The table lists the band gap, ionisation energy and electron affinity of 11 films with (100) faces, calculated with HSE06@PBE in GPAW. The geometries used here come from earlier relaxations with PBE.

\begin{tabular}{lrrrrr}
\hline
crystal & crystal structure & film & band gap (eV) & ionisation energy (eV) & electron affinity (eV) \\
\hline
ZnSnO3(100) & C2/m & 19.0 Å & 2.242 & 7.6 & 5.36 \\
Ga2InAsP2(100) & Imm2 & 6.1 Å & 1.145 & 5.6 & 4.41 \\
In2Se3(100) & Imm2 & 10.4 Å & 1.952 & 6.3 & 4.34 \\
ZrGeO4(100) & I-4m2 & 3.9 Å & 4.856 & 9.0 & 4.14 \\
Al2GaAs3(100) & I-4m2 & 8.1 Å & 1.811 & 5.6 & 3.81 \\
SiGeN2O(100) & P2\_1 & 19.3 Å & 4.304 & 7.8 & 3.47 \\
In5AsP4(100) & Imm2 & 4.2 Å & 2.370 & 5.7 & 3.37 \\
LiNO2(100) & Imm2 & 9.9 Å & 4.553 & 7.7 & 3.11 \\
LiBeAs(100) & – & 9 Å, Li at the surface & 1.698 & 4.6 & 2.86 \\
Al4N3F3(100) & C2 & 16.4 Å & 2.897 & 5.7 & 2.81 \\
ZrSiO4(100) & I-4m2 & 5.6 Å & 4.994 & 7.1 & 2.16 \\
\hline
\end{tabular}

The band gap ranges from 1.145 eV for Ga2InAsP2(100) to 4.994 eV for ZrSiO4(100). Compared pair by pair, the crystal whose ionisation energy is higher usually has the larger band gap too. The tendency does not hold for SiGeN2O(100) and ZrSiO4(100). Although SiGeN2O(100) has a higher ionisation energy (7.8 eV against 7.1 eV), its band gap of 4.304 eV is smaller than the 4.994 eV of ZrSiO4(100). ZnSnO3(100) and Al4N3F3(100) also go against the tendency. With 7.6 eV, ZnSnO3(100) has a higher ionisation energy than Al4N3F3(100) with 5.7 eV. Its band gap is nevertheless smaller: 2.242 eV against 2.897 eV. The mean band gap is 4.190 eV among the 5 crystals that contain oxygen and 1.979 eV among the rest. ZnSnO3(100) and LiNO2(100) share almost the same ionisation energy (7.6 eV and 7.7 eV). The band gap still differs clearly, 2.242 eV for ZnSnO3(100) against 4.553 eV for LiNO2(100).